# Values of density of states near the Fermi level and distance to the site's neighbours for point defects in crystals that contain rhodium

We calculated the density of states near the Fermi level and distance to the site's neighbours of 7 point defects in crystals that contain rhodium with PBEsol, using the unnamed plane-wave code, and collected the results in this table.

```
crystal,crystal structure,defect,DOS within 0.4 eV of the Fermi level (states/eV per atom),mean distance to neighbours (Å)
Al4Ni3Rh,P4/mmm,"Mn-doped, cell of 32 atoms",0.5,2.46
CuRh2Se4,spinel,"I-doped, cell of 28 atoms",0.4,2.63
Rh,fcc,"Al-doped, cell of 27 atoms",1.3,2.66
MnInPd2Rh2,Pm,12.5% Au,0.9,2.77
ThAlRh,P-62m,11.1% Zn,0.7,2.79
Ti2Rh,I4/mmm,2.78% Nb,0.6,2.88
RhSn2,I4/mcm,"In-doped, cell of 24 atoms",0.4,3.21
```

Sorting by distance to the site's neighbours doesn't bring the density of states near the Fermi level into any clear order here. In-doped RhSn2 comes out on top for distance to the site's neighbours with 3.21 Å, while Mn-doped Al4Ni3Rh sits at the bottom with 2.46 Å.